### Degree of spin polarisation near the Fermi level and maximum atomic spin moment of crystals of space group Fm-3m that contain oxygen

Using FLEUR and PBE, the degree of spin polarisation near the Fermi level and maximum atomic spin moment were calculated for 7 crystals of space group Fm-3m that contain oxygen. The results are tabulated below. Structural relaxation was carried out beforehand with PBEsol, and the resulting structures were used without further change. The mean atomic mass given in the table is derived from the composition alone.

\begin{tabular}{lrrr}
\hline
crystal & degree of spin polarisation (\%) & max. spin moment of an atom (μB) & mean atomic mass (u) \\
\hline
Sr2FeCoO6 & 63.3 & 2.62 & 38.6 \\
Sr2FeCuO6 & 36.6 & 2.37 & 39.1 \\
La2AlRuO6 & 35.5 & 0.44 & 50.2 \\
Sr2CoWO6 & 97.9 & 2.62 & 51.4 \\
V2SnPbO6 & 14.1 & 0.30 & 52.4 \\
Fe2SnPbO6 & 2.7 & 2.72 & 53.4 \\
Ba2TaRuO6 & 83.0 & 0.69 & 65.3 \\
\hline
\end{tabular}

- No clear relation between the degree of spin polarisation near the Fermi level and the mean atomic mass is apparent in this table.
- The degrees of spin polarisation near the Fermi level range from 2.7 % for Fe2SnPbO6 to 97.9 % for Sr2CoWO6.
- The 3 crystals that contain strontium have a mean degree of spin polarisation near the Fermi level of 65.9 %, compared with 33.8 % for the others.